Calculated values of net spin moment per atom, density of states near the Fermi level and work function are reported here for 12 films that contain aluminium. All calculations used PBEsol as implemented in Quantum ESPRESSO.

\begin{tabular}{lrrrrr}
\hline
crystal & crystal structure & film & net moment per atom (μB) & DOS within 0.2 eV of the Fermi level (states/eV per atom) & work function (eV) \\
\hline
AlFeCoNi(110) & – & 8 Å, Fe at the surface & 1.05 & 0.63 & 5.0 \\
TiAlO3(11-20) & R3c & 5.0 Å & 0.20 & 0.29 & 3.7 \\
Al3Fe4(001) & – & 10 Å, Al at the surface & 1.13 & 0.73 & 3.8 \\
MnAlGe(100) & P4/nmm & 9.6 Å & 0.75 & 0.56 & 4.6 \\
MnAl2Co(110) & P4/mmm & 5.9 Å & 0.82 & 0.88 & 4.8 \\
Ta5Al6Co9(0001) & – & 10 Å, Al at the surface & 0.06 & 0.79 & 4.3 \\
MnAlPt(11-20) & P6\_3/mmc & 6.4 Å & 1.25 & 0.78 & 4.8 \\
TiAlCuIr(110) & – & 8 Å, Ti at the surface & 0.03 & 0.62 & 4.3 \\
Mn2AlW(110) & Heusler & 8.3 Å & 0.52 & 0.86 & 4.9 \\
Al2NiPt3(001) & – & 7 Å, Ni at the surface & 0.05 & 0.81 & 5.1 \\
MnAl2Fe(110) & P4/mmm & 4.0 Å & 1.23 & 0.72 & 4.6 \\
AlFeNi2(110) & – & 8 Å, Fe at the surface & 0.92 & 0.86 & 4.8 \\
\hline
\end{tabular}

Within this set, net spin moment per atom does not follow work function in any clear way. The largest net spin moment per atom in the table belongs to MnAlPt(11-20) (1.25 μB), the smallest to TiAlCuIr(110) (0.03 μB).